### Crystals that contain zinc, bulk modulus, mean nearest-neighbour distance, Debye temperature and density

The table holds 9 crystals that contain zinc with their bulk modulus, mean nearest-neighbour distance, Debye temperature and density, all calculated with rev-vdW-DF2 using CP2K.

| crystal | structure | bulk modulus (GPa) | mean nearest-neighbour distance (Å) | elastic Debye temperature (K) | density (g/cm³) |
|---|---|---|---|---|---|
| LuZn | CsCl type | 69 | 3.00 | 239.59 | 9.62 |
| ZrZn | CsCl type | 111 | 2.88 | 324.27 | 7.08 |
| LaZn | CsCl type | 49 | 3.26 | 224.41 | 6.38 |
| Sc2ZnPd | Heusler | 98 | 2.87 | 326.33 | 5.99 |
| YZn | CsCl type | 63 | 3.08 | 286.48 | 5.68 |
| ZnTe | zinc blende | 45 | 2.68 | 210.57 | 5.43 |
| ZnCd3Se3S | R3m | 52 | 2.50 | 197.44 | 5.16 |
| ZnSe | zinc blende | 59 | 2.48 | 261.20 | 5.09 |
| ScZn | CsCl type | 77 | 2.89 | 372.21 | 4.95 |

The bulk modulus and the Debye temperature tend to rise together in this table, although a few rows break the pattern. ZrZn and ScZn do not fit the trend: bulk modulus 111 GPa against 77 GPa, yet Debye temperature 324.27 K against 372.21 K, so the Debye temperature of ZrZn is lower. In ScZn 372.21 K, YZn 286.48 K, LaZn 224.41 K, where only one element changes down a group, the Debye temperature decreases every time.